# Point defects in crystals that contain nitrogen compared by gap between filled and empty levels and maximum shift of a host atom

Below are 17 point defects in crystals that contain nitrogen. For each, the table gives gap between filled and empty levels and maximum shift of a host atom, calculated with r2SCAN in VASP.

```
crystal     crystal structure                                               defect  gap between filled and empty levels (eV)  max. shift of a host atom (Å)
Si5Ge7N16                  P1          N vacancy (site 14 of 16), cell of 27 atoms                                      0.00                          0.263
Sc3GaN4                P4/mmm  N vacancy (next to 4 Ga and 2 Sc), cell of 31 atoms                                      0.00                          0.536
Si3Ge3N8                   P3                    Li interstitial, cell of 29 atoms                                      0.00                          0.180
GaAl3N4                  P3m1            N vacancy (site 4 of 4), cell of 31 atoms                                      0.00                          0.075
AlIn2N3                  P3m1           Al vacancy (site 2 of 2), cell of 35 atoms                                      0.00                          0.610
Sc5GaN6                 P-6m2            N vacancy (site 4 of 4), cell of 35 atoms                                      0.00                          0.122
YSc5N6                   P2/m            N vacancy (site 4 of 4), cell of 23 atoms                                      0.00                          0.082
Al2GaInN4               P-42m                         Ga vacancy, cell of 31 atoms                                      0.17                          0.279
Al6As3PN2                P31m                    P-on-N antisite, cell of 36 atoms                                      0.39                          0.343
InAlN2                   P3m1                         In vacancy, cell of 35 atoms                                      0.39                          0.217
Y3Sc2AlN6                P3m1     Sc-on-Y antisite (site 2 of 3), cell of 36 atoms                                      0.60                          0.072
Ga3In2N5                  R3m    Ga-on-In antisite (site 2 of 2), cell of 30 atoms                                      0.66                          0.206
YSc2In2N5                 R3m    Sc-on-In antisite (site 1 of 2), cell of 30 atoms                                      1.22                          0.058
BaSi6N8O                 Imm2                    Si interstitial, cell of 33 atoms                                      1.37                          0.679
Sc2AlInN4                Pmm2                  Al-on-In antisite, cell of 32 atoms                                      1.62                          0.144
Sc2Al2InN5               R-3m                  Al-on-In antisite, cell of 40 atoms                                      1.75                          0.128
SiGe5N8                    Pm    Si-on-Ge antisite (site 2 of 5), cell of 28 atoms                                      3.07                          0.092
```

Knowing the gap between filled and empty levels of a crystal here does not help predict its maximum shift of a host atom. Compare the two ends. The Si interstitial in BaSi6N8O shows the largest maximum shift of a host atom, 0.679 Å. The Sc-on-In antisite in YSc2In2N5 shows the smallest maximum shift of a host atom, 0.058 Å. A mean maximum shift of a host atom of 0.071 Å holds for the 3 crystals that contain yttrium. The remaining crystals average 0.277 Å.